# Crystals of two elements: calculated volume per atom, density of states near the Fermi level, density and Fermi velocity

This entry collects volume per atom, density of states near the Fermi level, density and Fermi velocity for 13 crystals of two elements. The values come from r2SCAN calculations carried out in VASP 6.6.1.

```json
[
  {"crystal": "ZnAg", "structure": "Fd-3m", "volume per atom (Å³)": 15.8, "DOS within 0.2 eV of the Fermi level (states/eV per atom)": 0.24, "density (g/cm³)": 9.1, "mean Fermi velocity (×10⁵ m/s)": 14.8},
  {"crystal": "PdSi", "structure": "zinc blende", "volume per atom (Å³)": 19.8, "DOS within 0.2 eV of the Fermi level (states/eV per atom)": 0.42, "density (g/cm³)": 5.6, "mean Fermi velocity (×10⁵ m/s)": 10.2},
  {"crystal": "Hg2Ge", "structure": "antifluorite", "volume per atom (Å³)": 24.6, "DOS within 0.2 eV of the Fermi level (states/eV per atom)": 0.36, "density (g/cm³)": 10.7, "mean Fermi velocity (×10⁵ m/s)": 9.5},
  {"crystal": "Pd3Sn", "structure": "Fm-3m", "volume per atom (Å³)": 16.1, "DOS within 0.2 eV of the Fermi level (states/eV per atom)": 0.40, "density (g/cm³)": 11.3, "mean Fermi velocity (×10⁵ m/s)": 8.8},
  {"crystal": "WB2", "structure": "P6/mmm", "volume per atom (Å³)": 8.8, "DOS within 0.2 eV of the Fermi level (states/eV per atom)": 0.44, "density (g/cm³)": 13.0, "mean Fermi velocity (×10⁵ m/s)": 7.6},
  {"crystal": "MgSi", "structure": "Cmcm", "volume per atom (Å³)": 18.5, "DOS within 0.2 eV of the Fermi level (states/eV per atom)": 0.33, "density (g/cm³)": 2.4, "mean Fermi velocity (×10⁵ m/s)": 7.4},
  {"crystal": "LiPt3", "structure": "Cu3Au type", "volume per atom (Å³)": 14.3, "DOS within 0.2 eV of the Fermi level (states/eV per atom)": 0.56, "density (g/cm³)": 17.2, "mean Fermi velocity (×10⁵ m/s)": 5.2},
  {"crystal": "VRh3", "structure": "Cu3Au type", "volume per atom (Å³)": 13.5, "DOS within 0.2 eV of the Fermi level (states/eV per atom)": 0.56, "density (g/cm³)": 11.1, "mean Fermi velocity (×10⁵ m/s)": 5.1},
  {"crystal": "LiW", "structure": "Pmma", "volume per atom (Å³)": 16.1, "DOS within 0.2 eV of the Fermi level (states/eV per atom)": 0.60, "density (g/cm³)": 9.9, "mean Fermi velocity (×10⁵ m/s)": 4.7},
  {"crystal": "WB", "structure": "WC type", "volume per atom (Å³)": 11.4, "DOS within 0.2 eV of the Fermi level (states/eV per atom)": 0.80, "density (g/cm³)": 14.2, "mean Fermi velocity (×10⁵ m/s)": 4.4},
  {"crystal": "HfPd2", "structure": "I4/mmm", "volume per atom (Å³)": 16.8, "DOS within 0.2 eV of the Fermi level (states/eV per atom)": 0.56, "density (g/cm³)": 12.9, "mean Fermi velocity (×10⁵ m/s)": 4.4},
  {"crystal": "MnFe3", "structure": "Cu3Au type", "volume per atom (Å³)": 12.8, "DOS within 0.2 eV of the Fermi level (states/eV per atom)": 0.63, "density (g/cm³)": 7.2, "mean Fermi velocity (×10⁵ m/s)": 4.2},
  {"crystal": "NiMo", "structure": "CsCl type", "volume per atom (Å³)": 13.1, "DOS within 0.2 eV of the Fermi level (states/eV per atom)": 1.43, "density (g/cm³)": 9.8, "mean Fermi velocity (×10⁵ m/s)": 3.5}
]
```

On the whole, the density of states near the Fermi level tends to be lower where the Fermi velocity is higher. PdSi and MgSi run against this trend. The Fermi velocity of PdSi is higher (10.2 ×10⁵ m/s versus 7.4 ×10⁵ m/s), while its density of states near the Fermi level is higher (0.42 states/eV per atom versus 0.33 states/eV per atom). The density of states near the Fermi level is highest for NiMo, at 1.43 states/eV per atom, and lowest for ZnAg, at 0.24 states/eV per atom.